For each of 11 crystals that contain carbon, the file records the shear modulus, bulk modulus and density of states near the Fermi level as calculated with PBE using the unnamed code.

| crystal | shear modulus (GPa) | bulk modulus (GPa) | DOS within 0.2 eV of the Fermi level (states/eV per atom) |
|---|---|---|---|
| HfTa3C4 (Pm-3m) | 223.05 | 303 | 0.286 |
| TiTa2NbC4 (R3m) | 210.19 | 297 | 0.320 |
| Zr2CN (P4/mmm) | 173.88 | 238 | 0.254 |
| Ta2NbCN2 (Pm) | 162.13 | 282 | 0.226 |
| TaNb2CN2 (Imm2) | 152.22 | 291 | 0.324 |
| Ti2Mo2CN (I-4m2) | 89.78 | 191 | 0.823 |
| V2SiC (P4/mmm) | 88.96 | 188 | 0.760 |
| Sc6In2CN (Fm-3m) | 82.27 | 102 | 0.364 |
| LiNi3C (Pm-3m) | 52.44 | 164 | 0.851 |
| GePb4C3 (P-43m) | 31.61 | 61 | 0.203 |
| Ge2Pb3C (P3m1) | 18.01 | 42 | 0.278 |

Across the set, density of states near the Fermi level ranges from 0.203 states/eV per atom for GePb4C3 to 0.851 states/eV per atom for LiNi3C. No consistent link between shear modulus and density of states near the Fermi level is apparent in these data.